The effective hole mass and effective electron mass of crystals that contain zinc

In this section we look at 9 crystals that contain zinc, whose effective hole mass and effective electron mass were calculated with PBEsol+U in VASP and are given in the table below. The geometries entering these calculations come from a prior relaxation with r2SCAN. The mean atomic mass in the table is not a result of the calculations but follows directly from the formula.

| crystal | structure | hole mass (mₑ) | electron mass (mₑ) | mean atomic mass (u) |
|---|---|---|---|---|
| Zn2Cd4Se3S3 | P3m1 | 0.3 | 0.099 | 76 |
| Zn2SeS | R3m | 0.4 | 0.153 | 60 |
| MgZnSeS | P3m1 | 0.5 | 0.180 | 50 |
| Zn5CdS6 | P3m1 | 0.6 | 0.174 | 53 |
| Li2ZnSnS4 | Pc | 0.7 | 0.373 | 41 |
| SrZn2O3 | Immm | 1.1 | 0.273 | 44 |
| Zn3WN4 | Pmn2_1 | 1.4 | 0.869 | 55 |
| Zn6WMoN8 | Pm | 1.4 | 1.534 | 49 |
| ZnAl2O4 | spinel | 1.4 | 0.352 | 26 |

The effective electron mass is largest for Zn6WMoN8, where it reaches 1.534 mₑ, and smallest for Zn2Cd4Se3S3, where it comes to 0.099 mₑ. We can see a general tendency here: where the effective electron mass is larger, the effective hole mass is mostly larger as well. Looking closely, MgZnSeS and Zn5CdS6 do not fit the pattern. The effective electron mass is 0.180 mₑ for MgZnSeS and 0.174 mₑ for Zn5CdS6, while the effective hole mass is 0.5 mₑ for MgZnSeS and 0.6 mₑ for Zn5CdS6, so the effective hole mass of MgZnSeS is smaller. The 5 crystals that contain sulfur have a mean effective electron mass of 0.196 mₑ, while the remaining ones average 0.757 mₑ.